Films with (100) faces compared by density of states near the Fermi level and work function

Below are the density of states near the Fermi level and work function of 15 films with (100) faces. The values are results of PBEsol calculations carried out with GPAW.

| crystal | crystal structure | film | DOS within 0.2 eV of the Fermi level (states/eV per atom) | work function (eV) |
|---|---|---|---|---|
| Hf4ZnAu(100) | C2/m | 5.7 Å | 2.10 | 4.022 |
| Rb3K2O10(100) | – | 10 Å, K at the surface | 1.99 | 4.047 |
| AlCo2Ni(100) | I4/mmm | 7.0 Å | 1.29 | 4.687 |
| GaCoAgSb(100) | Pmn2_1 | 4.7 Å | 1.15 | 4.178 |
| NbReGe4(100) | C2/m | 4.1 Å | 1.05 | 4.512 |
| Rh2Sn(100) | Pnma | 11.0 Å | 0.97 | 4.543 |
| WAs2(100) | C2/m | 7.9 Å | 0.64 | 4.667 |
| NiAg2Sn(100) | Pmn2_1 | 9.1 Å | 0.54 | 4.614 |
| BaMgAlGe2(100) | – | 9 Å, Al at the surface | 0.46 | 3.331 |
| TaCrO4(100) | Cmmm | 6.5 Å | 0.46 | 5.016 |
| Sr2CdPt2(100) | Immm | 9.1 Å | 0.45 | 3.056 |
| Pt2SiGe(100) | Pmn2_1 | 7.3 Å | 0.41 | 4.903 |
| NiPdSi2(100) | Pmn2_1 | 10.2 Å | 0.37 | 4.775 |
| ScBSe3(100) | I-4m2 | 7.2 Å | 0.14 | 5.596 |
| NaAlSi(100) | P4/nmm | 16.4 Å | 0.09 | 3.428 |

The highest density of states near the Fermi level in the table is that of Hf4ZnAu(100), 2.10 states/eV per atom, and the lowest is that of NaAlSi(100), 0.09 states/eV per atom. A clear trend of the density of states near the Fermi level with the work function is not found for these crystals.

The work function of AlCo2Ni(100) is 4.687 eV and that of NiPdSi2(100) is 4.775 eV, almost equal. Their densities of states near the Fermi level differ clearly, 1.29 states/eV per atom against 0.37 states/eV per atom. Averaged over the 3 crystals that contain silicon, the density of states near the Fermi level is 0.29 states/eV per atom, compared with 0.94 states/eV per atom for the remaining crystals.